So far, 12 films with (11-20) faces have been calculated with HSE06@PBE in GPAW 26.7.0, and their electron affinity, ionisation energy and band gap are listed in the table. As input, the calculations used structures previously relaxed with PBE.

<table>
<tr><th>crystal</th><th>crystal structure</th><th>film</th><th>electron affinity (eV)</th><th>ionisation energy (eV)</th><th>band gap (eV)</th></tr>
<tr><td>BaSrO2(11-20)</td><td>R-3m</td><td>5.7 Å</td><td>1.5</td><td>3.782</td><td>2.284</td></tr>
<tr><td>LiNbS2(11-20)</td><td>P6_3/mmc</td><td>6.7 Å</td><td>3.5</td><td>4.080</td><td>0.600</td></tr>
<tr><td>AlGa2As3(11-20)</td><td>P3m1</td><td>8.1 Å</td><td>3.8</td><td>5.495</td><td>1.737</td></tr>
<tr><td>AlBN2(11-20)</td><td>R3m</td><td>7.2 Å</td><td>2.4</td><td>5.763</td><td>3.376</td></tr>
<tr><td>CdTe(11-20)</td><td>wurtzite</td><td>11.6 Å</td><td>3.8</td><td>5.803</td><td>2.034</td></tr>
<tr><td>MgPbSeS(11-20)</td><td>R3m</td><td>4.0 Å</td><td>2.6</td><td>5.914</td><td>3.287</td></tr>
<tr><td>MgTe(11-20)</td><td>wurtzite</td><td>11.5 Å</td><td>3.0</td><td>6.323</td><td>3.345</td></tr>
<tr><td>Sr2IBrCl2(11-20)</td><td>R3m</td><td>7.2 Å</td><td>1.8</td><td>6.486</td><td>4.654</td></tr>
<tr><td>Cd2SeS(11-20)</td><td>R3m</td><td>4.3 Å</td><td>3.7</td><td>6.500</td><td>2.806</td></tr>
<tr><td>K3BrCl2(11-20)</td><td>P-6m2</td><td>6.7 Å</td><td>1.5</td><td>6.519</td><td>5.065</td></tr>
<tr><td>BaSrF4(11-20)</td><td>R-3m</td><td>6.5 Å</td><td>0.8</td><td>7.970</td><td>7.172</td></tr>
<tr><td>LiTaO3(11-20)</td><td>R3c</td><td>7.8 Å</td><td>3.3</td><td>8.200</td><td>4.873</td></tr>
</table>

The largest band gap in the table belongs to BaSrF4(11-20), at 7.172 eV, and the smallest to LiNbS2(11-20), at 0.600 eV. In general, the ionisation energy is higher where the band gap is larger, with some exceptions.

For AlBN2(11-20) and Cd2SeS(11-20), things go the other way: AlBN2(11-20) leads in band gap with 3.376 eV against 2.806 eV, but its ionisation energy is lower, at 5.763 eV compared with 6.500 eV. BaSrO2(11-20) and AlGa2As3(11-20) also go against the tendency. Although the band gap of BaSrO2(11-20) is larger (2.284 eV against 1.737 eV), its ionisation energy of 3.782 eV is lower than the 5.495 eV found for AlGa2As3(11-20). Taking the 3 crystals that contain strontium separately, their mean band gap is 4.703 eV, and that of the others 3.014 eV.